The mean nearest-neighbour distance and surface energy of 9 films with (010) faces were determined by PET-MAD-S 1.6 calculations in UPET and are presented below.

```
crystal          crystal structure    film  mean nearest-neighbour distance (Å)  surface energy (J/m²)
TaVO5(010)                  P2_1/m   5.6 Å                                1.760                   0.57
TaMo(010)                     Cmmm   9.3 Å                                2.717                   2.64
FeNiB2(010)                 P2_1/m   6.0 Å                                1.897                   3.05
Al2CdSnSb4(010)                 Cm  11.2 Å                                2.690                   0.54
SrPb(010)                     Cmcm  18.3 Å                                3.318                   0.34
CuSbSe2(010)                  Pnma   6.1 Å                                2.407                   0.32
TiW5(010)                     Cmmm  20.2 Å                                2.706                   3.49
LiC(010)                      Immm   4.8 Å                                1.681                   0.88
Pt2SiGe(010)                Pmc2_1  18.0 Å                                2.420                   1.78
```

Of all entries, TiW5(010) shows the highest surface energy, 3.49 J/m², whereas the surface energy of CuSbSe2(010), 0.32 J/m², is the lowest. The present results reveal no clear association between mean nearest-neighbour distance and surface energy. The mean nearest-neighbour distance of Al2CdSnSb4(010) (2.690 Å) is close to that of TiW5(010) (2.706 Å), whereas their surface energy values, 0.54 J/m² and 3.49 J/m², are distinctly different.